Calculations with PBEsol, performed in the unnamed plane-wave code, provide the distance to the site's neighbours, maximum gap near the Fermi level and change in volume per atom of the 16 point defects in crystals that contain magnesium gathered in the following table.

```
crystal,crystal structure,defect,mean distance to neighbours (Å),max. gap near the Fermi level (eV),change in volume (%)
Mg2Ge,antifluorite,"Ca-doped, cell of 24 atoms",2.8277,0.26,2.42
Mg2C,antifluorite,"Pb-doped, cell of 48 atoms",2.5889,0.53,2.75
MgZnCdO3,Cm,"In-doped, cell of 36 atoms",2.0811,0.63,2.15
MgGeP2,I-42d,"Te-doped, cell of 32 atoms",2.7322,0.95,2.29
Mg2ZnCd2S5,Imm2,"Cl-doped, cell of 30 atoms",2.6687,1.70,2.04
Mg2CdSe3,Cc,"I-doped, cell of 36 atoms",2.9611,1.72,2.74
MgO,rock salt,"Ni-doped, cell of 54 atoms",2.1109,1.77,-0.26
MgGeN2,Pna2_1,"C-doped, cell of 32 atoms",2.0610,1.82,1.10
MgSc2GeO6,P2_1/c,"P-doped, cell of 40 atoms",2.3994,1.91,5.69
Mg2ZnSe2S,Cmc2_1,"Cd-doped, cell of 48 atoms",2.5574,2.31,1.01
MgAlInO4,R3m,"Si-doped, cell of 28 atoms",1.7693,2.40,1.13
MgGeO3,R-3,16.7% S,2.5271,2.92,20.51
Mg2SiO4,P-3m1,6.25% N,1.7378,2.99,0.89
K2MgH4,I4/mmm,"12.5% O, +3.6% biaxial strain in the (001) plane",1.9461,3.16,-0.37
Mg2PN3,Cmc2_1,25% As,1.7895,3.25,2.74
MgF2,P4_2/mnm,"Zn-doped, cell of 24 atoms",2.0319,5.83,0.74
```

On the whole, the distance to the site's neighbours is smaller where the maximum gap near the Fermi level is larger, although the trend is not strict. An example of an exception is provided by I-doped Mg2CdSe3 and Pb-doped Mg2C. The maximum gap near the Fermi level is larger for I-doped Mg2CdSe3 (1.72 eV) than for Pb-doped Mg2C (0.53 eV), but the distance to the site's neighbours is larger for I-doped Mg2CdSe3, at 2.9611 Å against 2.5889 Å. Of all entries, Zn-doped MgF2 shows the largest maximum gap near the Fermi level and Ca-doped Mg2Ge the smallest.